In the table below are the effective electron mass and band gap of 19 crystals of four elements. These values were not taken from elsewhere but calculated by us with PBEsol in GPAW with local orbitals. The mean atomic mass in the table is not a result of the calculations but follows directly from the formula.

| crystal | structure | electron mass (mₑ) | band gap (eV) | mean atomic mass (u) |
|---|---|---|---|---|
| K3NaH4S4 | P1 | 0.597 | 2.92 | 22.71 |
| Hf2SiSnO8 | Pm | 0.420 | 2.57 | 52.65 |
| Si2GePbO8 | C2/m | 0.244 | 1.09 | 38.67 |
| Cu5PS4Cl2 | Amm2 | 0.219 | 1.13 | 45.65 |
| Au5PS4Cl2 | Cm | 0.430 | 1.26 | 101.25 |
| MgZnCd2Se4 | Pm | 0.097 | 1.05 | 78.80 |
| KNa3H4S4 | P1 | 0.486 | 2.99 | 20.03 |
| Li3NbTe2S2 | Cmm2 | 1.595 | 1.11 | 54.13 |
| BeCd2Te2S | I-4m2 | 0.123 | 0.95 | 86.85 |
| HfSnPb2O6 | I4mm | 0.318 | 2.29 | 80.76 |
| Ge2PNO | Cc | 0.269 | 2.20 | 41.25 |
| Zn3CdSe3S | R3m | 0.098 | 1.12 | 72.19 |
| SrCdAsI | Pmm2 | 0.200 | 0.82 | 100.46 |
| AuBiP2O7 | C2 | 1.312 | 3.06 | 52.72 |
| In2SiGeO7 | Cm | 0.283 | 2.35 | 40.21 |
| Al2Ga2SbAs3 | Pmm2 | 0.133 | 0.41 | 67.49 |
| LiAuH2S2 | Pm | 0.217 | 0.70 | 45.01 |
| ZrWMoO8 | Cm | 0.770 | 2.50 | 45.36 |
| AuSbP2O7 | C2 | 1.085 | 1.88 | 44.79 |

The table suggests that a larger band gap goes, more often than not, with a larger effective electron mass. This tendency does not hold everywhere. Hf2SiSnO8 has a larger band gap than Li3NbTe2S2 (2.57 eV against 1.11 eV), yet its effective electron mass of 0.420 mₑ is smaller than the 1.595 mₑ of Li3NbTe2S2. On average, the effective electron mass is 0.130 mₑ among the 4 crystals that contain cadmium, compared with 0.559 mₑ among the rest of the table.